Crystals of space group Pm: volume per atom and bulk modulus

Calculated values of volume per atom and bulk modulus for 8 crystals of space group Pm follow. Method: PET-OMat-S. Program: UPET 0.3.1.

```
crystal          volume per atom (Å³)  bulk modulus (GPa)
TaNbVCN2                        11.08              264.10
Ta2NbCN2                        11.83              284.01
CoNi2PdGe4                      14.26              137.81
Ni2PtIrSi2Ge2                   14.32              159.58
NiPdPt2Si4                      14.48              161.89
Ti2Mo2Si3Ge                     15.30              150.58
ZrCu2PbTe4                      27.99               49.18
Mg2Zn2Cd4Te5Se3                 31.54               39.04
```

Of these crystals, Mg2Zn2Cd4Te5Se3 has the largest volume per atom, at 31.54 Å³, and TaNbVCN2 the smallest volume per atom, at 11.08 Å³. Crystals with a larger volume per atom mostly have a lower bulk modulus. Against this, NiPdPt2Si4 has a larger volume per atom than CoNi2PdGe4 (14.48 Å³ against 14.26 Å³) but a higher bulk modulus (161.89 GPa against 137.81 GPa). Some of these crystals exist only on paper, and calculations of this kind do not show whether all of them can be made.